**Crystals of four elements and their maximum zone-centre phonon frequency without LO shift and minimum optical phonon frequency**

We calculated the maximum zone-centre phonon frequency without LO shift and minimum optical phonon frequency of 21 crystals of four elements with MACE-MPA-0, using MACE, and the results are collected in the table.

| crystal | structure | max. phonon at Γ, no LO shift (cm⁻¹) | min. optical phonon at Γ (cm⁻¹) |
|---|---|---|---|
| FeRuSb2O6 | C2/m | 637.35 | -286.9 |
| Ca3ZrSn2O9 | Cmmm | 800.86 | -179.6 |
| La3Sc2TiO9 | Cmmm | 740.48 | -163.8 |
| KTaBi2O6 | P4mm | 637.50 | -149.6 |
| YGe3H3O6 | R3m | 3640.16 | -81.3 |
| LaTaGe2O6 | C2/m | 756.44 | -80.4 |
| Na3Tl2Ag3Se4 | Cm | 239.60 | 19.4 |
| LaScTa2Se8 | Cm | 273.04 | 27.6 |
| NiPt5SiGe3 | Amm2 | 349.98 | 40.3 |
| ZrTi2Pb3O9 | Cmm2 | 764.66 | 52.2 |
| Ta7WSi2C6 | Cm | 615.28 | 56.3 |
| YbGdAl2O6 | P-3m1 | 699.97 | 66.5 |
| HfCoSiGe | Pm | 418.20 | 69.1 |
| HfTiNbN3 | Imm2 | 524.71 | 71.2 |
| InAuPdSn | P3m1 | 167.61 | 72.6 |
| Ba3HfSn2O9 | Cmmm | 690.20 | 77.3 |
| PdPtRu2Si4 | Pm | 375.45 | 87.1 |
| CsLiTa2O6 | R3m | 845.24 | 102.2 |
| HfSiGe2O8 | P-1 | 819.35 | 103.5 |
| Mg2SiSnN4 | Pc | 740.09 | 126.9 |
| Ba2NbAlO6 | Fm-3m | 731.10 | 130.3 |

Of all the crystals listed, Ba2NbAlO6 has the highest minimum optical phonon frequency (130.3 cm⁻¹) and FeRuSb2O6 the lowest (-286.9 cm⁻¹). If we set the minimum optical phonon frequency against the maximum zone-centre phonon frequency without LO shift, no clear pattern emerges for these crystals. Compare YGe3H3O6 with LaTaGe2O6. The minimum optical phonon frequency is almost equal (-81.3 cm⁻¹ against -80.4 cm⁻¹), while the maximum zone-centre phonon frequency without LO shift is 3640.16 cm⁻¹ for the one and 756.44 cm⁻¹ for the other. If we look down the frequency column and find a negative number, we should take it as an imaginary frequency. That is the sign that the structure would not remain stable in this arrangement.